The table lists the band gap, density and mean nearest-neighbour distance of 12 crystals of space group P6_3/mmc, calculated with WC in SIESTA 5.4.2. Values of the mean atomic mass were taken from the formula of each crystal rather than from the calculations.

```
crystal  band gap (eV)  density (g/cm³)  mean nearest-neighbour distance (Å)  mean atomic mass (u)
SiO2              5.90              1.9                                1.618                    20
LaCuO2            2.48              5.5                                1.960                    59
GeO2              2.06              2.7                                1.738                    35
GaInO3            1.27              6.5                                2.004                    47
Li3P              0.71              1.4                                2.492                    13
Li3As             0.66              2.5                                2.556                    24
Li3Sb             0.46              3.0                                2.705                    36
HfTiSi            0.00              8.6                                2.667                    85
MoN               0.00              9.2                                2.155                    55
ScHfSi            0.00              7.7                                2.757                    84
CuSe              0.00              5.9                                2.372                    71
CuTe              0.00              6.4                                2.534                    96
```

Replacing one element by the next heavier member of its group decreased the band gap at each step: Li3P 0.71 eV, Li3As 0.66 eV, Li3Sb 0.46 eV. In general, a larger mean nearest-neighbour distance went together with a smaller band gap, although not in every case. The comparison of Li3As with MoN ran counter to this: a mean nearest-neighbour distance of 2.556 Å against 2.155 Å came with a band gap of 0.66 eV against 0.00 eV, so the band gap of Li3As was larger. A second deviation was observed for Li3Sb, whose mean nearest-neighbour distance of 2.705 Å exceeded the 2.372 Å of CuSe, and whose band gap of 0.46 eV was nonetheless larger than that of CuSe (0.00 eV).